Here we look at 10 films with (001) faces. For each one, PBEsol calculations in the unnamed code gave the maximum atomic spin moment and work function shown in the table.

| crystal | crystal structure | film | max. spin moment of an atom (μB) | work function (eV) |
|---|---|---|---|---|
| Ni(001) | fcc | 8.7 Å | 0.8 | 5.07 |
| FeCo4Ni4(001) | I4/mmm | 6.9 Å | 2.9 | 4.86 |
| CrCoSi2(001) | P2_1 | 4.5 Å | 2.3 | 4.14 |
| AlCo(001) | C2/m | 15.5 Å | 0.5 | 4.45 |
| Co(001) | – | 14 Å, Co at the surface | 1.8 | 4.78 |
| FeCo(001) | – | 8 Å, Fe at the surface | 2.8 | 5.01 |
| MnSi(001) | P2_13 | 4.5 Å | 2.6 | 4.46 |
| Fe2MoB4(001) | Immm | 18.7 Å | 1.5 | 4.69 |
| Co6Ru(001) | C2/m | 5.5 Å | 1.8 | 4.25 |
| Sr2CrO4(001) | I4/mmm | 18.8 Å | 1.5 | 2.52 |

Among these crystals, Sr2CrO4(001) has the smallest work function (2.52 eV) and Ni(001) the largest (5.07 eV). Sorting by work function does not sort the crystals by maximum atomic spin moment in any clear way, so the two seem unrelated in this table. FeCo4Ni4(001) and Co(001) have nearly the same work function (4.86 eV and 4.78 eV), but their maximum atomic spin moment differs clearly: 2.9 μB against 1.8 μB.